## Lattice parameter a and Debye temperature of crystals of space group I-42m that contain tellurium

Here are 8 crystals of space group I-42m that contain tellurium with their lattice parameter a and Debye temperature. The values come from PET-OMat-S+D3(BJ) calculations run in UPET.

```json
[
  {"crystal": "Al2CuAgTe4", "a (Å)": 6.051, "elastic Debye temperature (K)": 194.1},
  {"crystal": "Cd4TeSeS2", "a (Å)": 6.100, "elastic Debye temperature (K)": 177.3},
  {"crystal": "MgCu2GeTe4", "a (Å)": 6.116, "elastic Debye temperature (K)": 198.9},
  {"crystal": "TlAgHg2Te4", "a (Å)": 6.536, "elastic Debye temperature (K)": 134.4},
  {"crystal": "AlAgHg2Te4", "a (Å)": 6.444, "elastic Debye temperature (K)": 151.2},
  {"crystal": "K2AlInTe4", "a (Å)": 8.511, "elastic Debye temperature (K)": 169.3},
  {"crystal": "Cu2HgGeTe4", "a (Å)": 6.158, "elastic Debye temperature (K)": 179.5},
  {"crystal": "InAgHg2Te4", "a (Å)": 6.519, "elastic Debye temperature (K)": 142.8}
]
```

There is a rough inverse trend. A larger lattice parameter a usually comes with a lower Debye temperature. This does not hold for K2AlInTe4 and InAgHg2Te4, though: the lattice parameter a of K2AlInTe4 is larger (8.511 Å compared with 6.519 Å), yet its Debye temperature is higher than that of InAgHg2Te4 (169.3 K compared with 142.8 K). Averaged over the 3 crystals that contain aluminium, the lattice parameter a is 7.002 Å. For the rest it is 6.286 Å. Of all the crystals here, Al2CuAgTe4 has the smallest lattice parameter a, 6.051 Å, and K2AlInTe4 the largest, 8.511 Å.